# A look at formation energy and elastic constant C44 in crystals of space group I4/mmm

What follows are the calculated formation energy and elastic constant C44 of 9 crystals of space group I4/mmm. The method was PET-OMat-S, and the program was UPET.

```
crystal   formation energy (eV/atom)  C44 (GPa)
AlCu8                        -0.0848      76.88
ZrAgGe                       -0.4698      44.39
Pt8SiGe3                     -0.4745      51.06
ThGa2Ru2                     -0.4799      12.98
Hf2WC3                       -0.6022     156.92
LuPd2                        -0.8407      32.41
Hf4NbC5                      -0.9188     157.80
TaNb4N5                      -0.9637      34.22
Zr4CN3                       -1.6270     126.39
```

Hf4NbC5 has the highest elastic constant C44 in the table. The lowest belongs to ThGa2Ru2. Knowing the elastic constant C44 of a crystal here says little about its formation energy. Among the crystals, 3 contain carbon. Their mean elastic constant C44 is 147.04 GPa, compared with 41.99 GPa for the others.